**Young's modulus, maximum zone-centre phonon frequency without LO shift and entropy at 298 K of crystals that contain strontium**

Below are calculated values of the Young's modulus, maximum zone-centre phonon frequency without LO shift and entropy at 298 K for 10 crystals that contain strontium. The method throughout was PET-OMAD-S, run in UPET 0.3.1.

```
crystal,structure,Young's modulus (GPa),"max. phonon at Γ, no LO shift (cm⁻¹)",entropy at 298 K (J/(K·mol of atoms))
SrRu2P2,I4/mmm,140,379.9,28.3
SrGaGeH,P3m1,81,1119.7,29.7
SrSi2,I4_1/amd,92,437.4,30.3
SrRh2P2,I4/mmm,96,363.8,32.1
SrSi,Cmcm,69,355.2,34.3
Sr3BiN,Pm-3m,99,243.1,40.9
SrPd2,cubic Laves,93,219.3,41.1
SrSe,rock salt,66,135.3,41.1
SrPd,Cmcm,51,149.7,45.8
SrBr2,fluorite,29,110.5,47.8
```

There is a general tendency in the table for a higher Young's modulus to go with a lower entropy at 298 K, although it does not hold for every pair. Compare Sr3BiN and SrGaGeH. Although Sr3BiN has the higher Young's modulus (99 GPa, with 81 GPa for SrGaGeH), its entropy at 298 K is higher, at 40.9 J/(K·mol of atoms) against 29.7 J/(K·mol of atoms). Nearly matching Young's modulus values, 92 GPa for SrSi2 and 93 GPa for SrPd2, sit alongside a clear difference in entropy at 298 K, 30.3 J/(K·mol of atoms) against 41.1 J/(K·mol of atoms).